Overview of the calculated elastic constants C13 of crystals of space group P-6m2 that contain nitrogen

For 8 crystals of space group P-6m2 that contain nitrogen, the elastic constants C13 were calculated with PBE. The calculations were performed with Quantum ESPRESSO, and the results are collected in the table. Unlike the other columns, the mean atomic mass is not obtained from the calculations but from the formula of each crystal.

| crystal | mean atomic mass (u) | C13 (GPa) |
|---|---|---|
| ZrMoN2 | 53.8 | 206.4 |
| Nb2MoCN2 | 53.6 | 147.3 |
| Nb3CN2 | 53.1 | 118.2 |
| Ti2BrN | 47.4 | 47.2 |
| ScV2BrN2 | 42.5 | 81.5 |
| TiNbN2 | 42.2 | 94.5 |
| YAlN2 | 36.0 | 81.6 |
| ScBe2N2Cl | 21.1 | 14.5 |

Of the crystals listed, ZrMoN2 has the highest elastic constant C13 (206.4 GPa) and ScBe2N2Cl the lowest elastic constant C13 (14.5 GPa). Where the mean atomic mass is higher, the elastic constant C13 is mostly higher too. An exception to this trend is Ti2BrN: its mean atomic mass is higher than that of TiNbN2 (47.4 u vs 42.2 u), yet its elastic constant C13 is lower (47.2 GPa vs 94.5 GPa). Although the mean atomic masses of ZrMoN2 and Nb3CN2 are almost equal, at 53.8 u and 53.1 u, their elastic constants C13 are clearly different, at 206.4 GPa and 118.2 GPa.